**Data for crystals that contain selenium: Poisson's ratio, formation energy and elastic constant C13**

The table lists the Poisson's ratio, formation energy and elastic constant C13 of 14 crystals that contain selenium, calculated with PBEsol in GPAW.

```
crystal      structure  Poisson's ratio  formation energy (eV/atom)  C13 (GPa)
CaZrSeO2        P4/mmm            0.272                       -2.54      27.02
Sr3SeO2          P-3m1            0.250                       -2.42      43.87
ZrSe         NiAs type            0.242                       -1.43      94.74
Mg2HgSe2S        I-4m2            0.367                       -0.94      46.06
Mg2AlAgSe4       I-42m            0.364                       -0.89      47.07
MgPb2SeS2       I4/mmm            0.338                       -0.77      21.66
AlTlSe2         I4/mcm            0.284                       -0.70      18.83
Zn3Hg3Se2S4       P3m1            0.351                       -0.45      44.52
CdSn2Se2S         P3m1            0.325                       -0.45      50.56
GaAgSe2          I-42d            0.366                       -0.41      53.72
InCd2AuSe4       I-42m            0.386                       -0.41      50.72
Cd3Hg3Se5S        P3m1            0.375                       -0.40      38.74
GaCuHg2Se4         I-4            0.349                       -0.35      52.31
Hg4Se3S           P3m1            0.378                       -0.22      38.25
```

No trend linking elastic constant C13 to formation energy is evident in the data. Sr3SeO2 and Zn3Hg3Se2S4 have almost the same elastic constant C13 (43.87 GPa and 44.52 GPa) but clearly different formation energy (-2.42 eV/atom and -0.45 eV/atom).